Computed Young's modulus and bulk modulus: crystals of space group Amm2 that contain lead

Using MACE 0.3.16 with MACE-MPA-0, we computed Young's modulus and bulk modulus for 10 crystals of space group Amm2 that contain lead. The values follow.

```
crystal        Young's modulus (GPa)  bulk modulus (GPa)
ZnCoCu4Pb2Se8                  32.31                  48
SrSn2PbO6                     183.02                 123
SrHf2PbS6                      67.88                  53
NbInPb2O6                      83.06                  81
Ge3SnPb3C                      46.05                  50
GePb4C3                        72.38                  67
SrTi2PbO6                     102.04                  68
ScTaPb2O6                     133.78                 104
ZrTiPb2O6                      67.00                  65
Si5Pb3                         27.54                  46
```

Broadly, a crystal with a higher Young's modulus also has a higher bulk modulus. One case against the tendency is SrHf2PbS6 versus ZrTiPb2O6: Young's modulus 67.88 GPa against 67.00 GPa, but bulk modulus 53 GPa against 65 GPa, so the bulk modulus of SrHf2PbS6 is lower. Values of Young's modulus run from 27.54 GPa (Si5Pb3) up to 183.02 GPa (SrSn2PbO6). Averaged over the 5 crystals that contain oxygen, the Young's modulus is 113.78 GPa. For the rest it is 49.23 GPa.